The following values of defect formation energy, maximum shift of a host atom and outward shift of the neighbours for 19 aluminium vacancies in crystals that contain oxygen are calculated, not measured. The calculations used PET-OMat-S as implemented in UPET.

```
crystal     crystal structure                                      defect  defect formation energy (eV)  max. shift of a host atom (Å)  mean outward shift of neighbours (Å)
LaAlO3                 I4/mcm                Al vacancy, cell of 39 atoms                         11.55                            0.2                                 0.120
Al3GaO6                    R3  Al vacancy (site 2 of 3), cell of 39 atoms                         11.66                            0.2                                 0.162
Al3InO6                    R3  Al vacancy (site 1 of 3), cell of 39 atoms                         11.24                            0.2                                 0.188
Al2SiO5                   P-1  Al vacancy (site 3 of 4), cell of 31 atoms                         12.50                            0.2                                 0.157
AlAuO2                   R-3m                Al vacancy, cell of 27 atoms                          7.70                            0.2                                 0.210
AlGa3O6                    R3                Al vacancy, cell of 39 atoms                         11.66                            0.2                                 0.213
ScAl2BiO6                  R3  Al vacancy (site 2 of 2), cell of 39 atoms                          9.27                            0.3                                 0.175
AlIn3O6                    R3                Al vacancy, cell of 39 atoms                         11.95                            0.3                                 0.258
Al2Ga2GeO8                 Cm  Al vacancy (6-fold site), cell of 25 atoms                         12.19                            0.3                                 0.192
BaAlBO3F2               P-62c                Al vacancy, cell of 47 atoms                         11.76                            0.3                                 0.278
Al2CuO4                  Imma  Al vacancy (4-fold site), cell of 27 atoms                          7.91                            0.3                                 0.232
AlGaO3                    R-3                Al vacancy, cell of 39 atoms                         11.55                            0.3                                 0.221
Al2O3                    C2/m  Al vacancy (6-fold site), cell of 29 atoms                         12.27                            0.3                                 0.213
KAlSiO4                  P6_3                Al vacancy, cell of 41 atoms                         12.87                            0.4                                 0.287
AlSi2O6                  C222                Al vacancy, cell of 35 atoms                         13.27                            0.4                                 0.046
Al2GaInO6                  R3  Al vacancy (site 1 of 2), cell of 39 atoms                         11.34                            0.4                                 0.213
AlBiO3                    R3c                Al vacancy, cell of 39 atoms                          9.78                            0.4                                 0.204
AlGaGeO5                   Pc  Al vacancy (5-fold site), cell of 31 atoms                         12.35                            0.4                                 0.129
ScAlBi2O6                  R3                Al vacancy, cell of 39 atoms                          9.96                            0.5                                 0.261
```

The Al vacancy in AlSi2O6 has the highest defect formation energy in the table, at 13.27 eV, while the Al vacancy in AlAuO2 has the lowest, at 7.70 eV. The outward shift of the neighbours shows no obvious dependence on the defect formation energy across the table. Crystals that contain silicon, of which there are 3, have a mean defect formation energy of 12.88 eV. The rest average 10.88 eV. The defects are neutral, and their energies are for atoms exchanged with the pure elements.